Crystals of space group Fm-3m: cohesive energies

Here are the calculated cohesive energies of 7 crystals of space group Fm-3m. Method: PBEsol, run in the unnamed code. The column with mean atomic mass needs no calculation. The formula fixes it.

| crystal | mean atomic mass (u) | cohesive energy (eV/atom) |
|---|---|---|
| SnS | 75.4 | 3.9 |
| SnSb | 120.2 | 3.4 |
| InAs | 94.9 | 3.1 |
| BiTe | 168.3 | 2.9 |
| SeS | 55.5 | 2.9 |
| CdS | 72.2 | 2.8 |
| CdSe | 95.7 | 2.6 |

The highest cohesive energy is found for SnS (3.9 eV/atom), the lowest cohesive energy for CdSe (2.6 eV/atom). There is no clear trend between mean atomic mass and cohesive energy among these crystals.